The surface energy, electron affinity, mean nearest-neighbour distance and minimum direct gap of 8 films that contain silver were calculated with r2SCAN. The program was VASP 6.6.1. The results are in the table.

| crystal | crystal structure | film | surface energy (J/m²) | electron affinity (eV) | mean nearest-neighbour distance (Å) | minimum direct gap (eV) |
|---|---|---|---|---|---|---|
| GaAgO2(11-20) | R-3m | 4.5 Å | 1.190 | 4.209 | 1.92 | 1.22 |
| BaAgAs(11-20) | P6_3/mmc | 4.5 Å | 0.726 | 2.436 | 2.78 | 1.01 |
| LuAgSe2(001) | P2_12_12_1 | 13.4 Å | 0.524 | 4.445 | 2.64 | 1.70 |
| Ag4WO4(110) | I4/mmm | 9.9 Å | 0.473 | 3.771 | 2.09 | 1.14 |
| GaAgSe2(110) | I-42d | 6.3 Å | 0.356 | 4.045 | 2.41 | 1.89 |
| Ag2S(010) | Cmcm | 6.9 Å | 0.250 | 3.984 | 2.40 | 2.12 |
| AgCl(001) | rock salt | 10.9 Å | 0.224 | 4.147 | 2.74 | 2.68 |
| InAgSe2(11-20) | R-3m | 3.9 Å | 0.181 | 3.457 | 2.48 | 2.74 |

Of all the crystals, GaAgO2(11-20) has the highest surface energy. It is 1.190 J/m². At the other end stands InAgSe2(11-20), with 0.181 J/m². Sort the crystals by surface energy. The minimum direct gap then mostly falls. So a higher surface energy tends to mean a smaller minimum direct gap. The trend has exceptions. One is GaAgO2(11-20). Its surface energy is 1.190 J/m², above the 0.726 J/m² of BaAgAs(11-20). But its minimum direct gap, 1.22 eV, is larger than the 1.01 eV of BaAgAs(11-20).